## Calculated minimum direct gaps for crystals that contain lutetium

The table below lists the minimum direct gaps of 10 crystals that contain lutetium, calculated with WC in FLEUR MaX-R8.1. The crystal structures were relaxed beforehand with PBE. The mean atomic mass is not a result of the calculations. It follows directly from the chemical formula.

| crystal | minimum direct gap (eV) | mean atomic mass (u) |
|---|---|---|
| LuAlO3 (R3c) | 5.1 | 50 |
| LaLuAl2O6 (R32) | 4.9 | 46 |
| LaLuY2O6 (P3m1) | 4.0 | 59 |
| LuScAl2O6 (P-3m1) | 3.9 | 37 |
| LaLuAl2O6 (I-42m) | 3.8 | 46 |
| NaLuO2 (I4_1/amd) | 3.7 | 57 |
| La2LuYO6 (P3m1) | 3.5 | 64 |
| LuNbO4 (P-4m2) | 1.9 | 55 |
| Lu2ZrS2N2 (P-6m2) | 1.1 | 76 |
| Lu2ZnS4 (spinel) | 0.6 | 78 |

- In general, the higher the mean atomic mass, the smaller the minimum direct gap, although the trend is not strict.
- Compare LuAlO3 and LuScAl2O6: the mean atomic mass is 50 u for LuAlO3 and 37 u for LuScAl2O6, so LuAlO3 has the higher mean atomic mass. Its minimum direct gap, however, is larger: 5.1 eV against 3.9 eV.
- The 4 crystals that contain aluminium have a mean minimum direct gap of 4.4 eV. The others have a mean of 2.5 eV.
- Of all entries, LuAlO3 has the largest minimum direct gap (5.1 eV) and Lu2ZnS4 the smallest (0.6 eV).